**Table of calculated volume per atom, elastic constant C33 and maximum zone-centre phonon frequency without LO shift for crystals of space group P3m1**

All values of volume per atom, elastic constant C33 and maximum zone-centre phonon frequency without LO shift in the table refer to 19 crystals of space group P3m1 and were computed with SevenNet 0.13.0 at the SevenNet-0 level.

```
crystal,volume per atom (Å³),C33 (GPa),"max. phonon at Γ, no LO shift (cm⁻¹)"
In2Co2NiAu,15.181,161,186.58
Zr2Cu3Ag,17.392,193,216.75
CoNiPt,12.721,403,260.34
ZrHfSnS6,21.093,117,278.77
GaIn2As2P,26.578,86,333.34
AlGa5As5P,23.243,117,333.43
Ti2CoNi2Si4,13.816,203,337.19
Ni3Si5Bi,15.460,128,352.21
GaCuS2,19.389,124,372.45
Al2CuIr,14.414,214,417.20
MgCu3O4,11.795,124,521.71
LuScO3,12.027,169,550.17
YAlIn2N4,15.405,197,636.16
CrW2MoN4,10.011,736,638.82
La2LuScO6,14.487,121,641.78
Ti2NbAlC2,13.136,250,646.43
InBPN,14.040,189,780.07
RbLiSO,24.559,44,833.23
Al4GaBN6,10.045,414,1113.90
```

Across the table, the volume per atom generally runs opposite to the elastic constant C33: where the elastic constant C33 is higher, the volume per atom is usually smaller. This trend does not hold for every pair, however. Of YAlIn2N4 and MgCu3O4, YAlIn2N4 has the higher elastic constant C33 (197 GPa against 124 GPa), yet its volume per atom (15.405 Å³) is larger than that of MgCu3O4 (11.795 Å³).

The elastic constant C33 ranges from 44 GPa for RbLiSO to 736 GPa for CrW2MoN4. The 4 crystals that contain nitrogen have a mean elastic constant C33 of 384 GPa, while the remaining ones average 164 GPa.